Listed below are 8 films that contain selenium. For each, the electron affinity, band gap and ionisation energy were obtained by calculation with PBEsol in CP2K. The crystal structures had previously been relaxed with r2SCAN.

| crystal | crystal structure | film | electron affinity (eV) | band gap (eV) | ionisation energy (eV) |
|---|---|---|---|---|---|
| Zn4SeS3(11-20) | P3m1 | 9.6 Å | 3.7 | 2.2 | 5.9 |
| Pb6Te5Se(10-10) | P-3m1 | 11.7 Å | 4.1 | 0.5 | 4.6 |
| Zn3TeSeS(100) | Imm2 | 8.1 Å | 3.8 | 1.4 | 5.2 |
| Zn3SeS2(11-20) | P3m1 | 5.8 Å | 3.7 | 2.2 | 5.9 |
| ZnSe(10-10) | P6_3mc | 3.5 Å | 3.8 | 2.1 | 5.9 |
| LuAgSe2(001) | P2_12_12_1 | 13.4 Å | 4.5 | 1.3 | 5.8 |
| Al2Se3(010) | Cc | 10.0 Å | 4.1 | 1.7 | 5.9 |
| KSeCN(010) | Pbcm | 6.7 Å | 1.9 | 3.7 | 5.6 |

Crystals with a larger electron affinity tend to have a smaller band gap. A counterexample is provided by LuAgSe2(001) and Pb6Te5Se(10-10). The electron affinity is 4.5 eV for LuAgSe2(001) and 4.1 eV for Pb6Te5Se(10-10), so that of LuAgSe2(001) is larger. The band gap is 1.3 eV for LuAgSe2(001) and 0.5 eV for Pb6Te5Se(10-10), so that of LuAgSe2(001) is larger. Of all crystals listed, KSeCN(010) has the largest band gap (3.7 eV) and Pb6Te5Se(10-10) the smallest (0.5 eV).